Each row is one of 19 point defects in crystals that contain boron. The columns give defect formation energy and outward shift of the neighbours. Every value was calculated with PBE, using GPAW.

\begin{tabular}{lrrrr}
\hline
crystal & crystal structure & defect & defect formation energy (eV) & mean outward shift of neighbours (Å) \\
\hline
Al3B3AsP5 & Pmm2 & P vacancy (site 2 of 3), cell of 23 atoms & 2.9 & 0.45 \\
Ga3BAs4 & P-43m & As-on-B antisite, cell of 32 atoms & 0.4 & 0.43 \\
B2SeC & R3m & B vacancy (3-fold site), cell of 27 atoms & 2.6 & 0.37 \\
B2PN & R3m & P-on-B antisite (next to 3 N and 1 P), cell of 28 atoms & 2.3 & 0.27 \\
B4SbP3 & P-43m & P-on-B antisite, cell of 32 atoms & 2.8 & 0.26 \\
BP & wurtzite & P vacancy, cell of 35 atoms & 5.6 & 0.14 \\
GaBAs2 & R3m & As-on-Ga antisite, cell of 28 atoms & 1.8 & 0.11 \\
ZrB2 & P6/mmm & B vacancy, cell of 23 atoms & 3.8 & 0.07 \\
CaPbB4C4 & I422 & Pb-on-Ca antisite, cell of 40 atoms & 3.6 & 0.05 \\
AlBP2 & Pm & P-on-Al antisite (site 3 of 3), cell of 24 atoms & 2.0 & 0.05 \\
B6P & R-3m & P vacancy, cell of 27 atoms & 6.4 & 0.04 \\
ScRh3B & Pm-3m & Sc vacancy, cell of 39 atoms & 5.6 & 0.03 \\
AlBAs2 & P-4m2 & As vacancy, cell of 31 atoms & 2.4 & 0.00 \\
VMnB4 & Pmmm & Mn vacancy, cell of 23 atoms & 1.0 & -0.03 \\
B2TeS2 & – & Te vacancy, sheet, cell of 34 atoms & 0.2 & -0.05 \\
MoB4 & Immm & Mo vacancy, cell of 24 atoms & 4.0 & -0.06 \\
AlB2P3 & P3m1 & B-on-P antisite (next to 4 B), cell of 24 atoms & 2.8 & -0.15 \\
BaZnBO3F & P-6 & O vacancy, cell of 27 atoms & 5.2 & -0.19 \\
BAs & wurtzite & B-on-As antisite, cell of 36 atoms & 2.4 & -0.25 \\
\hline
\end{tabular}

Knowing the outward shift of the neighbours of a crystal here says little about its defect formation energy. The largest outward shift of the neighbours belongs to the P vacancy in Al3B3AsP5, at 0.45 Å. The smallest belongs to the B-on-As antisite in BAs, at −0.25 Å.

Each defect is neutral. Its energy counts atoms as exchanged with the pure elements.